Net spin moment per atom and density of states near the Fermi level of crystals of space group I-4m2

All net spin moment per atom and density of states near the Fermi level values in the following table come from r2SCAN calculations in GPAW. The table covers 6 crystals of space group I-4m2.

```
crystal      net moment per atom (μB)  DOS within 0.2 eV of the Fermi level (states/eV per atom)
SrMnCuAs2                        0.80                                                       0.23
SrMnAuAs2                        0.82                                                       0.25
NbVO4                            0.33                                                       0.33
TiTaO4                           0.14                                                       0.36
TiVO4                            0.17                                                       0.52
CoNi2Pt3Si3                      0.16                                                       0.68
```

The net spin moment per atom ranges from 0.14 μB for TiTaO4 up to 0.82 μB for SrMnAuAs2. I see a tendency for density of states near the Fermi level and net spin moment per atom to move in opposite directions, with some exceptions. Not every pair fits. The net spin moment per atom of SrMnAuAs2 is larger than that of SrMnCuAs2 (0.82 μB against 0.80 μB), although the density of states near the Fermi level of SrMnAuAs2 is higher (0.25 states/eV per atom against 0.23 states/eV per atom). If I take only the 3 crystals that contain oxygen, the mean net spin moment per atom is 0.21 μB. Without them it is 0.59 μB.